The 16 crystals of two elements in this table are compared by volume per atom and density. The calculations used PBE+D3(BJ) and were run in VASP. The mean atomic mass follows from the formula of each crystal and therefore does not depend on the calculations.

| crystal | structure | volume per atom (Å³) | mean atomic mass (u) | density (g/cm³) |
|---|---|---|---|---|
| H5C3 | P-1 | 7.91 | 5 | 1.08 |
| SrCl2 | fluorite | 28.19 | 53 | 3.11 |
| TiB | zinc blende | 14.74 | 29 | 3.31 |
| Ba16O | P-4m2 | 59.53 | 130 | 3.63 |
| Rb2As | I4/mmm | 36.64 | 82 | 3.71 |
| ZnS | wurtzite | 19.49 | 49 | 4.15 |
| CuCl | wurtzite | 19.05 | 49 | 4.32 |
| MnO | wurtzite | 13.51 | 35 | 4.36 |
| InSe | P-3m1 | 31.26 | 97 | 5.15 |
| ZrO | P4/nmm | 15.70 | 54 | 5.67 |
| Cu3N | ReO3 type | 13.59 | 51 | 6.25 |
| RbAu | CsCl type | 33.69 | 141 | 6.96 |
| InSb | R-3m | 27.60 | 118 | 7.12 |
| BiSb2 | R-3m | 30.22 | 151 | 8.29 |
| In2Au | antifluorite | 23.96 | 142 | 9.86 |
| AuW | zinc blende | 23.95 | 190 | 13.20 |

There is a general tendency for the volume per atom to be larger where the mean atomic mass is higher. The tendency does not hold for AuW and Rb2As. The mean atomic mass of AuW, 190 u, is higher than that of Rb2As, 82 u, but its volume per atom, 23.95 Å³, is smaller than the 36.64 Å³ of Rb2As. Of the crystals listed, Ba16O has the largest volume per atom, 59.53 Å³, and H5C3 has the smallest, 7.91 Å³.